I ran PBEsol calculations in VASP for 7 crystals of space group P4/mmm, and the table gives the band gap and effective electron mass that came out of them. The mean atomic mass is given by the formula and does not depend on the calculations.

| crystal | band gap (eV) | mean atomic mass (u) | electron mass (mₑ) |
|---|---|---|---|
| Al2InF9 | 4.5 | 28 | 0.65 |
| RbKZn2F6 | 3.6 | 37 | 0.43 |
| Sr3Hf2TiO9 | 1.8 | 54 | 0.67 |
| MgZr2PbO6 | 1.7 | 51 | 0.34 |
| KSn2BiO6 | 1.6 | 58 | 0.35 |
| Rb2LiInCl6 | 1.2 | 51 | 0.60 |
| Li4PbSe2I2 | 0.8 | 72 | 0.25 |

Of all the crystals here, Al2InF9 has the largest band gap (4.5 eV), while Li4PbSe2I2 has the smallest (0.8 eV). A larger band gap usually goes with a lower mean atomic mass here. Sr3Hf2TiO9 and Rb2LiInCl6 go against this: with 1.8 eV against 1.2 eV, Sr3Hf2TiO9 has the larger band gap, while its mean atomic mass (54 u) is higher than that of Rb2LiInCl6 (51 u). As a rule, PBEsol gives band gaps that are smaller than measured ones.